# Table of formation energy and mean nearest-neighbour distance for crystals that contain hafnium

This table covers 19 crystals that contain hafnium. Its columns give the formation energy and mean nearest-neighbour distance. The numbers come from PBE+D3(BJ) calculations run in VASP. One column is different from the others. The mean atomic mass comes from the formula, not from the calculations.

\begin{tabular}{lrrrr}
\hline
crystal & structure & mean atomic mass (u) & formation energy (eV/atom) & mean nearest-neighbour distance (Å) \\
\hline
HfTiF8 & P2 & 37.83 & -3.4801 & 1.880 \\
HfWSi2O8 & C2/m & 45.54 & -2.5591 & 1.775 \\
HfCl3 & P6\_3/mcm & 71.21 & -1.8058 & 2.517 \\
ZrHf4Se8S2 & P-3m1 & 100.07 & -1.4072 & 2.635 \\
Zr3HfSe8 & P-3m1 & 90.33 & -1.3398 & 2.675 \\
Hf3Te2SeS3 & P31m & 107.31 & -1.3290 & 2.622 \\
ZrHfTeSe3 & Pm & 105.70 & -1.2115 & 2.700 \\
HfTi2WS8 & P-6m2 & 59.55 & -1.1967 & 2.451 \\
Hf2TeSeS2 & Pm & 104.61 & -1.1935 & 2.605 \\
Zr2Hf2Te3Se5 & Pm & 109.76 & -1.1522 & 2.717 \\
ZrHfTe2Se2 & C2/m & 113.81 & -1.0765 & 2.736 \\
Hf2TiTa2Se10 & P3m1 & 103.76 & -1.0500 & 2.613 \\
ZrHfPtSe6 & P3m1 & 104.29 & -1.0132 & 2.622 \\
HfVSe4 & P2/m & 90.89 & -0.9573 & 2.549 \\
Zr3HfP4I4 & P3m1 & 90.30 & -0.9396 & 2.682 \\
HfTaVSe6 & P3m1 & 98.25 & -0.8978 & 2.584 \\
Hf2AlPd3Cl2 & I-4m2 & 96.77 & -0.8614 & 2.573 \\
HfSnTe2S2 & P2/m & 102.75 & -0.7581 & 2.691 \\
HfW3Te2Se6 & P3m1 & 121.59 & -0.5359 & 2.604 \\
\hline
\end{tabular}

Which crystal has the largest mean nearest-neighbour distance? The answer is ZrHfTe2Se2, with 2.736 Å. The smallest mean nearest-neighbour distance is found for HfWSi2O8, with 1.775 Å. Now compare the mean atomic mass with the mean nearest-neighbour distance. Crystals with a higher mean atomic mass mostly have a larger mean nearest-neighbour distance as well. This is a tendency, not a strict rule. Not every crystal follows this trend. Compare HfW3Te2Se6 with HfSnTe2S2. HfW3Te2Se6 has the higher mean atomic mass of the two, 121.59 u against 102.75 u. Yet its mean nearest-neighbour distance is smaller, 2.604 Å against 2.691 Å. Hf2TeSeS2 and Zr3HfP4I4 give a further exception. Look first at the mean atomic mass. Hf2TeSeS2 has 104.61 u, and Zr3HfP4I4 has 90.30 u. Now look at the mean nearest-neighbour distance. Hf2TeSeS2 has 2.605 Å, and Zr3HfP4I4 has 2.682 Å. So the mean nearest-neighbour distance of Hf2TeSeS2 is smaller, even though its mean atomic mass is higher.